Table of crystals of space group R-3m with computed density, formation energy and volume per atom

For 16 crystals of space group R-3m, we calculated density, formation energy and volume per atom with MACE-MPA-0 as implemented in MACE, and the results are collected below. Unlike the other columns, the mean atomic mass needs no calculation, since the formula fixes it.

```json
[
  {"crystal": "Li4ZnP2", "mean atomic mass (u)": 22, "density (g/cm³)": 2.033, "formation energy (eV/atom)": -0.5596, "volume per atom (Å³)": 18.10},
  {"crystal": "Li4HgP2", "mean atomic mass (u)": 41, "density (g/cm³)": 3.580, "formation energy (eV/atom)": -0.5381, "volume per atom (Å³)": 19.24},
  {"crystal": "Sr2SO", "mean atomic mass (u)": 56, "density (g/cm³)": 4.177, "formation energy (eV/atom)": -2.4084, "volume per atom (Å³)": 22.19},
  {"crystal": "Rb2Sn2O3", "mean atomic mass (u)": 65, "density (g/cm³)": 4.265, "formation energy (eV/atom)": -1.5474, "volume per atom (Å³)": 25.38},
  {"crystal": "TiAlN2", "mean atomic mass (u)": 26, "density (g/cm³)": 4.698, "formation energy (eV/atom)": -1.4113, "volume per atom (Å³)": 9.09},
  {"crystal": "Ti3V2CN4", "mean atomic mass (u)": 31, "density (g/cm³)": 5.553, "formation energy (eV/atom)": -1.3405, "volume per atom (Å³)": 9.38},
  {"crystal": "LaTlSe2", "mean atomic mass (u)": 125, "density (g/cm³)": 6.293, "formation energy (eV/atom)": -1.4724, "volume per atom (Å³)": 33.07},
  {"crystal": "YScIn2N4", "mean atomic mass (u)": 52, "density (g/cm³)": 6.668, "formation energy (eV/atom)": -0.7517, "volume per atom (Å³)": 13.06},
  {"crystal": "ZnPb6S7", "mean atomic mass (u)": 109, "density (g/cm³)": 7.125, "formation energy (eV/atom)": -0.4992, "volume per atom (Å³)": 25.52},
  {"crystal": "ZnSnN2", "mean atomic mass (u)": 53, "density (g/cm³)": 7.545, "formation energy (eV/atom)": 0.2715, "volume per atom (Å³)": 11.67},
  {"crystal": "AlCo2Rh", "mean atomic mass (u)": 62, "density (g/cm³)": 8.218, "formation energy (eV/atom)": -0.0750, "volume per atom (Å³)": 12.52},
  {"crystal": "Ta2Al3Ni", "mean atomic mass (u)": 84, "density (g/cm³)": 9.382, "formation energy (eV/atom)": -0.4536, "volume per atom (Å³)": 14.79},
  {"crystal": "Hf5P4C", "mean atomic mass (u)": 103, "density (g/cm³)": 10.330, "formation energy (eV/atom)": -1.1692, "volume per atom (Å³)": 16.53},
  {"crystal": "Co2PtRh", "mean atomic mass (u)": 104, "density (g/cm³)": 12.915, "formation energy (eV/atom)": 0.0246, "volume per atom (Å³)": 13.37},
  {"crystal": "MnW", "mean atomic mass (u)": 119, "density (g/cm³)": 13.724, "formation energy (eV/atom)": 0.3373, "volume per atom (Å³)": 14.45},
  {"crystal": "TiW3", "mean atomic mass (u)": 150, "density (g/cm³)": 15.534, "formation energy (eV/atom)": -0.0744, "volume per atom (Å³)": 16.02}
]
```

There is a clear tendency in the table for a higher formation energy to come with a higher density. The tendency does not hold for Li4ZnP2 and LaTlSe2. The formation energy is -0.5596 eV/atom for Li4ZnP2 and -1.4724 eV/atom for LaTlSe2, while the density is 2.033 g/cm³ and 6.293 g/cm³ respectively, so the density of Li4ZnP2 is lower. The same thing happens with Li4HgP2 and Ti3V2CN4. Here Li4HgP2 has the higher formation energy, -0.5381 eV/atom against -1.3405 eV/atom, yet its density is lower: 3.580 g/cm³ for Li4HgP2 and 5.553 g/cm³ for Ti3V2CN4. For AlCo2Rh the formation energy is -0.0750 eV/atom, for TiW3 it is -0.0744 eV/atom, which is nearly the same. The density, however, is 8.218 g/cm³ for AlCo2Rh and 15.534 g/cm³ for TiW3. For the formation energy, the extremes are MnW (0.3373 eV/atom) and Sr2SO (-2.4084 eV/atom).